### Band gaps for a set of crystals that contain tellurium

The band gaps of 19 crystals that contain tellurium were calculated with vdW-DF-cx in Quantum ESPRESSO, and the results are collected in the following table. All values refer to crystal structures that had been relaxed with rev-vdW-DF2 in an earlier step. No calculation is needed for the mean atomic mass, which follows from the composition given by the formula.

```json
[
  {"crystal": "GaGe2SbTe5", "structure": "P3m1", "band gap (eV)": 0.00, "mean atomic mass (u)": 108},
  {"crystal": "InPbTe", "structure": "R-3m", "band gap (eV)": 0.00, "mean atomic mass (u)": 150},
  {"crystal": "Cd2TeSe", "structure": "P4mm", "band gap (eV)": 0.00, "mean atomic mass (u)": 108},
  {"crystal": "GaPbTe", "structure": "R-3m", "band gap (eV)": 0.00, "mean atomic mass (u)": 135},
  {"crystal": "NbMo3Te8", "structure": "P-6m2", "band gap (eV)": 0.00, "mean atomic mass (u)": 117},
  {"crystal": "ReWTe4", "structure": "P-6m2", "band gap (eV)": 0.00, "mean atomic mass (u)": 147},
  {"crystal": "Ge2SnPbTe5", "structure": "P3m1", "band gap (eV)": 0.00, "mean atomic mass (u)": 123},
  {"crystal": "TiMo3Te8", "structure": "P-6m2", "band gap (eV)": 0.00, "mean atomic mass (u)": 113},
  {"crystal": "SnBi2Sb2Te7", "structure": "P3m1", "band gap (eV)": 0.17, "mean atomic mass (u)": 139},
  {"crystal": "PbBi2Sb2Te7", "structure": "P3m1", "band gap (eV)": 0.21, "mean atomic mass (u)": 147},
  {"crystal": "Pb4TeSe2S", "structure": "Pm", "band gap (eV)": 0.27, "mean atomic mass (u)": 143},
  {"crystal": "Ge2As2Te4S", "structure": "R3m", "band gap (eV)": 0.29, "mean atomic mass (u)": 93},
  {"crystal": "SnBi4Te7", "structure": "P-3m1", "band gap (eV)": 0.32, "mean atomic mass (u)": 154},
  {"crystal": "PbBi4Te7", "structure": "P-3m1", "band gap (eV)": 0.36, "mean atomic mass (u)": 161},
  {"crystal": "GeBi4Te7", "structure": "P-3m1", "band gap (eV)": 0.41, "mean atomic mass (u)": 150},
  {"crystal": "Pb2TeSe", "structure": "Pmc2_1", "band gap (eV)": 0.42, "mean atomic mass (u)": 155},
  {"crystal": "Ge4TeSe2S", "structure": "Pm", "band gap (eV)": 0.55, "mean atomic mass (u)": 76},
  {"crystal": "W4Te7Se", "structure": "P3m1", "band gap (eV)": 0.59, "mean atomic mass (u)": 142},
  {"crystal": "MoTe2", "structure": "P6_3/mmc", "band gap (eV)": 0.70, "mean atomic mass (u)": 117}
]
```

Neither a rising nor a falling trend of the band gap with the mean atomic mass can be identified in these data. Descending the group gives GeBi4Te7 0.41 eV, SnBi4Te7 0.32 eV, PbBi4Te7 0.36 eV, so the band gap does not vary monotonically with the position in the group. Pb4TeSe2S and W4Te7Se have nearly the same mean atomic mass (143 u and 142 u) but clearly different band gaps (0.27 eV and 0.59 eV). Whether each of these crystals can actually be made is not established by such calculations. Some are known only on paper.